Computed values of densities of states near the Fermi level for crystals of four elements

For 10 crystals of four elements, the densities of states near the Fermi level were computed at the r2SCAN level with GPAW. The results are collected in the table. The geometries used here had been relaxed with r2SCAN+rVV10. Unlike the other values, the mean atomic mass follows from the chemical formula.

| crystal | structure | mean atomic mass (u) | DOS within 0.2 eV of the Fermi level (states/eV per atom) |
|---|---|---|---|
| AlBAsN | P3m1 | 31.68 | 0.10 |
| BaPbAsCl | Pmm2 | 113.73 | 0.20 |
| HfMoTeSe3 | P3m1 | 106.49 | 0.28 |
| MoSnTeSe3 | P3m1 | 96.53 | 0.28 |
| ZrMoTeSe3 | P3m1 | 91.95 | 0.33 |
| MgSnTeSe | P-6m2 | 87.40 | 0.52 |
| ReMoSe2S2 | P3m1 | 84.04 | 0.61 |
| Ni2Bi2Se3S3 | R3 | 86.84 | 0.65 |
| TaReSe2S2 | P3m1 | 98.20 | 0.66 |
| NbReSe2S2 | P3m1 | 83.53 | 0.69 |

The values in the table give no indication of a clear link between the density of states near the Fermi level and the mean atomic mass. For the 4 crystals that contain sulfur, the density of states near the Fermi level averages 0.65 states/eV per atom, whereas the remaining crystals average 0.29 states/eV per atom.